This table holds calculated elastic constant C11, elastic constant C13 and elastic constant C33 for 7 crystals of space group P6_3mc. The method was PBEsol, and the program was the unnamed code.

```
crystal    C11 (GPa)  C13 (GPa)  C33 (GPa)
LaAuSi         183.5      71.15      96.88
AlGaInSb3       82.7      24.46      98.78
ScAlAu         235.9      66.84     108.49
LaTeF           82.2      28.90     117.89
AlGaInP3       136.1      39.47     165.06
YAlCO          300.1     105.51     272.01
TiRuWC         434.7     163.21     508.51
```

A higher elastic constant C11 usually goes with a higher elastic constant C13 in this table. AlGaInSb3 goes against this. Its elastic constant C11 is higher than that of LaTeF (82.7 GPa against 82.2 GPa). Yet its elastic constant C13 is lower (24.46 GPa against 28.90 GPa).